# Longitudinal speed of sound, volume per atom and formation energy of crystals of space group Cmm2

For 10 crystals of space group Cmm2, the longitudinal speed of sound, volume per atom and formation energy were calculated with SevenNet-l3i5 in SevenNet and are given in the table.

```
crystal      longitudinal speed of sound (km/s)  volume per atom (Å³)  formation energy (eV/atom)
Hf2TiNbO8                                  6.63                12.163                     -3.0935
HfTiTa2O8                                  6.00                12.015                     -2.9403
HfTiTaNbO8                                 6.40                12.071                     -2.8823
HfTiNb2O8                                  6.98                12.056                     -2.8118
HfGe2SnO8                                  6.87                11.201                     -2.0410
SiGeSn2O8                                  7.59                10.650                     -1.7985
Mg2BiSb3O12                                6.30                12.065                     -1.6212
MnFe2CoB2                                  7.06                 8.899                     -0.3474
MnFe2NiB2                                  7.08                 9.096                     -0.3240
Si2Ge3Sn2C                                 4.56                21.967                      0.2424
```

Where the longitudinal speed of sound is higher, the volume per atom is usually smaller. An exception is Hf2TiNbO8: its longitudinal speed of sound is higher than that of HfTiTa2O8 (6.63 km/s against 6.00 km/s), yet its volume per atom is larger (12.163 Å³ against 12.015 Å³). A longitudinal speed of sound of 7.59 km/s is calculated for SiGeSn2O8, the highest value in the table. The lowest, 4.56 km/s, belongs to Si2Ge3Sn2C.